**Calculated density, lattice parameter b and lattice parameter c of crystals of space group Pmmn that contain nitrogen**

The table below lists the density, lattice parameter b and lattice parameter c of 6 crystals of space group Pmmn that contain nitrogen, all calculated with LDA in SIESTA.

| crystal | density (g/cm³) | b (Å) | c (Å) |
|---|---|---|---|
| ZrHfN2 | 10.8 | 4.508 | 6.3792 |
| Zr2CN | 7.1 | 4.590 | 6.5086 |
| ZrTiN2 | 6.6 | 4.396 | 6.1817 |
| ZrSiN2 | 6.3 | 4.411 | 6.3527 |
| ZrIN | 5.6 | 4.071 | 9.1546 |
| ZrBrN | 5.0 | 4.082 | 8.3815 |

In general, a larger lattice parameter b goes along with a higher density in this set. The tendency does not hold for every pair. Zr2CN has the larger lattice parameter b (4.590 Å against 4.508 Å for ZrHfN2), yet its density of 7.1 g/cm³ is lower than that of ZrHfN2, at 10.8 g/cm³. The lattice parameter b ranges from 4.071 Å for ZrIN up to 4.590 Å for Zr2CN.